This table lists 16 crystals that contain tin with their effective electron mass, density and volume per atom. All values were calculated with optB88-vdW in SIESTA 5.4.2.

| crystal | structure | electron mass (mₑ) | density (g/cm³) | volume per atom (Å³) |
|---|---|---|---|---|
| GeSnO3 | Amm2 | 0.389 | 5.7 | 14.06 |
| Sr2ZrSnO6 | I4/m | 0.469 | 5.7 | 14.01 |
| BaCa2Sn3O9 | P4/mmm | 0.147 | 5.7 | 13.98 |
| Ge2SnN4 | I-42d | 0.144 | 5.9 | 12.87 |
| Mg4SiSnO8 | F-43m | 0.318 | 4.1 | 10.81 |
| Ca3SnI8 | P3m1 | 0.457 | 4.3 | 40.42 |
| Sr2HfSnO6 | C2/m | 0.472 | 6.8 | 13.87 |
| Zn2CdSnO4 | Pm | 0.828 | 6.3 | 13.93 |
| SnS | Cmcm | 0.222 | 4.9 | 25.60 |
| SnS | Pnma | 0.192 | 4.8 | 25.89 |
| ZrSnCl6 | P-31m | 2.018 | 2.9 | 29.92 |
| Sr3Ti2SnO9 | P4/mmm | 0.633 | 5.4 | 12.78 |
| SnCO4 | C2 | 0.442 | 4.9 | 10.92 |
| Ba2TiSnO6 | Fm-3m | 0.444 | 6.4 | 13.87 |
| SrSnBr4 | P4/nmm | 0.524 | 4.8 | 30.53 |
| Y2SnPbO6 | R32 | 8.486 | 6.4 | 15.59 |

Sorting the entries by effective electron mass does not put them in any recognisable order of volume per atom. The largest effective electron mass in the table belongs to Y2SnPbO6, at 8.486 mₑ, and the smallest to Ge2SnN4, at 0.144 mₑ.